The mean nearest-neighbour distance, ionisation energy, surface energy and band gap of films with (10-10) faces, as calculated

Below, the mean nearest-neighbour distance, ionisation energy, surface energy and band gap are listed for 12 films with (10-10) faces. These values were obtained from calculations with PBE in GPAW.

| crystal | crystal structure | film | mean nearest-neighbour distance (Å) | ionisation energy (eV) | surface energy (J/m²) | band gap (eV) |
|---|---|---|---|---|---|---|
| KAlMo2O8(10-10) | P-3m1 | 9.7 Å | 1.82 | 6.332 | 1.902 | 0.587 |
| AlN(10-10) | wurtzite | 13.6 Å | 1.86 | 5.633 | 2.139 | 2.686 |
| VGaC2(10-10) | P6_3mc | 5.7 Å | 1.90 | 5.249 | 1.219 | 0.599 |
| ZnS(10-10) | P6_3mc | 10.0 Å | 2.28 | 5.843 | 0.508 | 1.890 |
| LiCl(10-10) | wurtzite | 10.2 Å | 2.32 | 7.490 | 0.197 | 5.773 |
| AlP(10-10) | wurtzite | 13.4 Å | 2.35 | 5.682 | 0.790 | 1.756 |
| GaAs(10-10) | wurtzite | 10.6 Å | 2.46 | 4.930 | 0.479 | 0.874 |
| NaS(10-10) | P-62m | 11.1 Å | 2.47 | 3.779 | 0.427 | 0.269 |
| ScInS3(10-10) | P6_3/mmc | 14.4 Å | 2.53 | 5.586 | 0.431 | 0.930 |
| Hg2SeS(10-10) | P6_3mc | 7.5 Å | 2.54 | 5.477 | 0.169 | 0.440 |
| MgTe(10-10) | wurtzite | 4.0 Å | 2.74 | 5.817 | 0.248 | 2.861 |
| BaLiBi(10-10) | P-62m | 21.8 Å | 3.27 | 2.618 | 0.521 | 0.467 |

The highest ionisation energy in the table is found for LiCl(10-10) (7.490 eV), and the lowest for BaLiBi(10-10) (2.618 eV). The band gap and the ionisation energy broadly rise together: the crystals with a larger band gap mostly have a higher ionisation energy. Against this tendency, AlN(10-10) has a larger band gap than KAlMo2O8(10-10) (2.686 eV against 0.587 eV) and still a lower ionisation energy (5.633 eV against 6.332 eV). A further exception is found for GaAs(10-10) and Hg2SeS(10-10): GaAs(10-10) has the larger band gap (0.874 eV against 0.440 eV), yet its ionisation energy is lower than that of Hg2SeS(10-10) (4.930 eV against 5.477 eV).